# Calculated values of bulk modulus, shear modulus, formation energy and Poisson's ratio for crystals of four elements

Using UPET, we computed the bulk modulus, shear modulus, formation energy and Poisson's ratio of 14 crystals of four elements at the PET-MAD-S 1.6 level. The results are listed in the table.

```
crystal      structure  bulk modulus (GPa)  shear modulus (GPa)  formation energy (eV/atom)  Poisson's ratio
Hf2Nb3CN4           Cm                 241               136.71                     −1.4045            0.261
ZrHf2TiN4        I-4m2                 226               134.51                     −1.9311            0.251
LaScAlN3          P3m1                 166                82.51                     −1.4672            0.287
Al3Ga5P4N4          P1                 120                72.70                     −0.5855            0.248
Ba2Hf2H3N3       P-4m2                 105                66.70                     −1.1139            0.238
Y3Al2InN6           Cm                 121                58.27                     −1.3448            0.293
Y2TiAlN4         P-42m                 147                52.53                     −1.5581            0.341
CsKMg2F6         Fm-3m                  68                47.34                     −3.5212            0.217
CuPdSnSb          P3m1                  88                31.45                     −0.2344            0.340
Pd2Bi2TeSe        P2_1                  75                27.36                     −0.3818            0.338
Mg4CdSe2S3         R3m                  54                18.46                     −1.4185            0.346
Cd8Te3Se3S2         Pm                  45                13.71                     −0.6846            0.362
Cd7Te5SeS           Cm                  41                12.89                     −0.6258            0.357
RbKTiCl6         F-43m                  15                 7.71                     −2.1128            0.280
```

The highest bulk modulus in the table belongs to Hf2Nb3CN4 (241 GPa) and the lowest bulk modulus to RbKTiCl6 (15 GPa). For the majority of entries, a crystal whose shear modulus is higher than that of another also has a higher bulk modulus. This trend is not without exceptions. Al3Ga5P4N4 has a higher shear modulus than Y2TiAlN4 (72.70 GPa against 52.53 GPa), yet its bulk modulus is lower (120 GPa against 147 GPa). Averaged over the 7 crystals that contain nitrogen, the bulk modulus is 161 GPa, against 55 GPa for the others.